**Longitudinal speed of sound, mean nearest-neighbour distance and electron–phonon coupling constant of crystals that contain nitrogen**

This brief covers 12 crystals that contain nitrogen. For each, it gives longitudinal speed of sound, mean nearest-neighbour distance and electron–phonon coupling constant. The values come from PBEsol calculations run in the unnamed code.

```
crystal           longitudinal speed of sound (km/s)  mean nearest-neighbour distance (Å)  electron–phonon coupling λ
HfN (NiAs type)                                 6.08                               2.2532                       0.356
Zr2Ta2CN (P3m1)                                 5.19                               2.2039                       0.594
Sc2N (I4_1/amd)                                 7.79                               2.2035                       0.605
TaW2N3 (P-62m)                                  6.43                               2.1901                       0.838
TaWCN (P-6m2)                                   6.73                               2.1832                       0.173
Ta2Nb2CN3 (P3m1)                                7.29                               2.1825                       0.938
TaMoN2 (Imm2)                                   7.35                               2.1702                       0.528
Nb4CN2 (I-4m2)                                  7.82                               2.1518                       0.714
TiNbMo2N4 (P3m1)                                8.78                               2.1389                       0.619
HfTiN (Pmn2_1)                                  5.98                               2.1228                       0.419
Ti4CN3 (Pm-3m)                                 10.43                               2.1121                       0.528
Ti4CN2 (I4/mmm)                                 9.09                               2.0654                       0.553
```

- Sorting by longitudinal speed of sound roughly reverses the order by mean nearest-neighbour distance. The crystals with a higher longitudinal speed of sound mostly show a smaller mean nearest-neighbour distance.
- Compare Sc2N with HfTiN. The longitudinal speed of sound of Sc2N is higher, at 7.79 km/s against 5.98 km/s. The mean nearest-neighbour distance of Sc2N is larger, at 2.2035 Å against 2.1228 Å. This breaks the trend.
- Split the table by whether the crystals contain titanium. The 4 that do average 8.57 km/s in longitudinal speed of sound. The rest average 6.83 km/s.